Calculated degree of spin polarisation near the Fermi level, degree of spin polarisation near the Fermi level and density of states near the Fermi level of crystals of three elements

In the following table, 7 crystals of three elements are compared by their degree of spin polarisation near the Fermi level, degree of spin polarisation near the Fermi level and density of states near the Fermi level, as calculated with PBEsol in Quantum ESPRESSO 7.5.

| crystal | structure | degree of spin polarisation (%) | degree of spin polarisation (%) | DOS within 0.2 eV of the Fermi level (states/eV per atom) |
|---|---|---|---|---|
| TaCrC2 | R-3m | 27.40 | 32.6 | 0.55 |
| AlCoCu | P3m1 | 51.80 | 52.7 | 0.87 |
| TiAl3O6 | R3 | 100.00 | 100.0 | 0.48 |
| TiNbO4 | P-4m2 | 89.03 | 84.5 | 0.70 |
| MnCoSb4 | P2/m | 33.66 | 35.9 | 0.48 |
| ZnFeO2 | P4/mmm | 97.73 | 56.2 | 0.46 |
| NbRuO4 | Cmmm | 20.12 | 12.7 | 0.69 |

Of the crystals listed, TiAl3O6 has the highest degree of spin polarisation near the Fermi level, at 100.00 %, and NbRuO4 has the lowest, at 20.12 %. A higher degree of spin polarisation near the Fermi level tends to go with a higher degree of spin polarisation near the Fermi level, although the relation is not strict. Compared with ZnFeO2, TiNbO4 has a higher degree of spin polarisation near the Fermi level (84.5 % versus 56.2 %) but a lower degree of spin polarisation near the Fermi level (89.03 % versus 97.73 %), contrary to the general pattern. The 4 crystals that contain oxygen have a mean degree of spin polarisation near the Fermi level of 76.72 %, compared with 37.62 % for the rest.